Computed elastic constant C12, shear modulus, mean nearest-neighbour distance and band gap of crystals that contain calcium

The table lists the elastic constant C12, shear modulus, mean nearest-neighbour distance and band gap of 8 crystals that contain calcium, calculated with PW91 in SIESTA 5.4.2.

```
crystal                    C12 (GPa)  shear modulus (GPa)  mean nearest-neighbour distance (Å)  band gap (eV)
CaTiO3 (cubic perovskite)      103.5                111.4                                 2.10           1.84
BaCaTi2O6 (P4mm)                73.2                 36.3                                 2.04           1.91
Ca3GeN (Pm-3m)                  34.5                 39.5                                 2.61           0.00
CsCaF3 (cubic perovskite)       26.0                 28.1                                 2.47           6.98
CaGa2Se4 (I-4)                  18.5                 13.1                                 2.53           2.26
KCaI3 (P4/mbm)                  14.7                  7.6                                 3.25           3.77
Ca3GeP (Pm-3m)                  11.5                 22.1                                 2.91           0.00
Ca3GeAs (Pm-3m)                  9.7                 19.3                                 2.97           0.00
```

CaTiO3 tops the table in shear modulus with 111.4 GPa. KCaI3 sits at the bottom with 7.6 GPa. In general, where the elastic constant C12 is higher, the shear modulus is higher too. CaGa2Se4 and Ca3GeP go the other way. CaGa2Se4 has the higher elastic constant C12, 18.5 GPa against 11.5 GPa, and still its shear modulus is lower, 13.1 GPa against 22.1 GPa. Down the group, the shear modulus drops steadily: Ca3GeN 39.5 GPa, Ca3GeP 22.1 GPa, Ca3GeAs 19.3 GPa.